Table of mean nearest-neighbour distance and minimum direct gap for films that contain oxygen

For 10 films that contain oxygen, the mean nearest-neighbour distance and minimum direct gap were calculated with PBE using SIESTA 5.4.2, and the results are given below.

```
crystal       crystal structure                   film  mean nearest-neighbour distance (Å)  minimum direct gap (eV)
CsKO(11-20)                   –  8 Å, K at the surface                                2.513                    0.876
HfO2(001)              I4_1/amd                 13.2 Å                                2.074                    3.569
ZrO2(101)              P4_2/nmc                  5.9 Å                                2.076                    3.725
HfGeO4(010)                Cmmm                 10.0 Å                                1.973                    0.557
ZnO(11-20)             wurtzite                  9.9 Å                                1.951                    1.495
Ta2ZnO6(001)                 C2                 11.7 Å                                1.879                    3.898
YScO3(11-20)               P3m1                  3.5 Å                                2.023                    3.621
Li2PdO2(010)               Immm                  3.8 Å                                1.960                    1.498
Sc2O3(0001)                   –  7 Å, O at the surface                                2.031                    5.000
TiO2(001)              P4_2/mnm                  8.9 Å                                1.809                    2.451
```

At 5.000 eV, the minimum direct gap of Sc2O3(0001) is the largest in the table. The smallest is that of HfGeO4(010), at 0.557 eV. Within this table, the minimum direct gap does not follow the mean nearest-neighbour distance in any clear way.